**Table of maximum shift of a host atom, outward shift of the neighbours and defect formation energy for point defects in crystals that contain tin**

Calculated maximum shift of a host atom, outward shift of the neighbours and defect formation energy are given below for 9 point defects in crystals that contain tin. All values were obtained with PET-OMat-S using UPET.

```
crystal     crystal structure                                                             defect  max. shift of a host atom (Å)  mean outward shift of neighbours (Å)  defect formation energy (eV)
Si14GeSn                 Amm2                         Si vacancy (site 1 of 7), cell of 31 atoms                            1.1                                  -0.3                          2.48
Ba3Hf2SnO9              P-3m1                  Hf-on-Ba antisite (site 1 of 2), cell of 30 atoms                            1.4                                   0.0                          1.47
Ge5Sn                    P3m1                         Ge vacancy (site 5 of 5), cell of 23 atoms                            0.5                                  -0.4                          1.27
SnPbTe2                P4/nmm                                       Pb vacancy, cell of 31 atoms                            0.2                                   0.0                          1.14
Li2AgSn                 F-43m                                       Ag vacancy, cell of 31 atoms                            0.1                                  -0.1                          1.00
Sn3TeSe2                P-3m1               Sn vacancy (next to 3 Se and 3 Te), cell of 23 atoms                            0.2                                   0.1                          0.65
Cu5AgSn2                 Pmm2                         Cu vacancy (site 3 of 3), cell of 31 atoms                            0.3                                   0.0                          0.10
InAg9AuSn                P4mm  Au-on-Ag antisite (next to 8 Ag, 2 Au and 2 Sn), cell of 24 atoms                            0.0                                   0.0                         -0.13
Zr3Sn                   Pm-3n                                Sn-on-Zr antisite, cell of 32 atoms                            0.1                                   0.0                         -0.79
```

- The highest defect formation energy here belongs to the Si vacancy in Si14GeSn (2.48 eV), and the lowest to the Sn-on-Zr antisite in Zr3Sn (-0.79 eV).
- Where the maximum shift of a host atom is larger, the defect formation energy is usually higher too, although the relation is not strict.
- The Cu vacancy in Cu5AgSn2 does not follow this pattern: its maximum shift of a host atom is larger than that of the Ag vacancy in Li2AgSn (0.3 Å against 0.1 Å), yet its defect formation energy is lower (0.10 eV against 1.00 eV).

The defects are neutral, and their energies are for atoms exchanged with the pure elements.